In this example, VASP 6.6.1 and PBEsol were used to calculate the defect formation energy and maximum shift of a host atom for 11 silver interstitials, and the results are collected in the table below.

| crystal | crystal structure | defect | defect formation energy (eV) | max. shift of a host atom (Å) |
|---|---|---|---|---|
| Ag2S | Cmcm | Ag interstitial, −1% biaxial strain in the (001) plane, cell of 25 atoms | 0.9 | 2.0 |
| AgAsS2 | R-3 | Ag interstitial, cell of 25 atoms | 0.9 | 0.1 |
| CuAg7O4 | R-3m | Ag interstitial, cell of 25 atoms | 1.1 | 1.3 |
| KAgMo2C2 | P-6m2 | Ag interstitial, cell of 25 atoms | 1.3 | 0.9 |
| AgCl | rock salt | Ag interstitial, cell of 33 atoms | 1.4 | 1.1 |
| Cu7AgO4 | P2/m | Ag interstitial, cell of 25 atoms | 1.6 | 1.2 |
| AgBr | rock salt | Ag interstitial, cell of 33 atoms | 1.7 | 0.3 |
| Ag5PS4Cl2 | Amm2 | Ag interstitial, cell of 37 atoms | 1.7 | 0.3 |
| AgBiS2 | R-3m | Ag interstitial, cell of 29 atoms | 1.9 | 0.4 |
| Ca3Ag3As2P | P-62m | Ag interstitial, cell of 28 atoms | 3.3 | 1.1 |
| Ca3Ag3AsP2 | P-6 | Ag interstitial, cell of 28 atoms | 3.6 | 1.1 |

Among these crystals, the Ag interstitial in Ag2S has the largest maximum shift of a host atom (2.0 Å). The smallest value, 0.1 Å, is found for the Ag interstitial in AgAsS2. In this set of crystals, the defect formation energy does not tell us much about the maximum shift of a host atom. The two show no clear connection.

The defects are neutral, and their energies are for atoms exchanged with the pure elements.